### Computed mean nearest-neighbour distance, formation energy, band gap and density of crystals that contain calcium

This table covers 10 crystals that contain calcium. Its columns show the mean nearest-neighbour distance, formation energy, band gap and density. Each value is the result of a calculation with MS2, done in VASP 6.6.1.

| crystal | structure | mean nearest-neighbour distance (Å) | formation energy (eV/atom) | band gap (eV) | density (g/cm³) |
|---|---|---|---|---|---|
| BaCaSn2O6 | P4/mmm | 2.193 | -2.3977 | 1.69 | 6.26 |
| Ca2SnPBr3 | P4/mmm | 2.938 | -1.4107 | 0.00 | 3.78 |
| Ca3Ag3BiP2 | P-6 | 2.825 | -0.6531 | 0.00 | 6.03 |
| Ca2La | cubic Laves | 3.793 | 0.2968 | 0.00 | 2.79 |
| Ca2SnPI3 | P4/mmm | 3.090 | -1.1054 | 0.00 | 4.28 |
| CaCd2 | I4/mmm | 3.093 | -0.2398 | 0.00 | 5.87 |
| SrCaSn2O6 | P4/mmm | 2.185 | -2.3820 | 1.97 | 5.78 |
| Ca3Ag3AsP2 | P-6 | 2.776 | -0.7681 | 0.00 | 5.28 |
| CaAl2 | I4/mmm | 2.933 | -0.1239 | 0.00 | 2.35 |
| Ca6As3BrCl2 | P31m | 2.849 | -1.6683 | 2.08 | 2.77 |

In most cases, the crystal with the larger mean nearest-neighbour distance also has the higher formation energy. Not every crystal fits. Ca2SnPBr3 has a larger mean nearest-neighbour distance than Ca3Ag3BiP2, 2.938 Å against 2.825 Å. Yet its formation energy is lower, -1.4107 eV/atom against -0.6531 eV/atom. The mean nearest-neighbour distance ranges from 2.185 Å for SrCaSn2O6 up to 3.793 Å for Ca2La. Similar mean nearest-neighbour distance does not mean similar formation energy. Ca2SnPBr3 and CaAl2 show this, with a mean nearest-neighbour distance of 2.938 Å and 2.933 Å but a formation energy of -1.4107 eV/atom and -0.1239 eV/atom.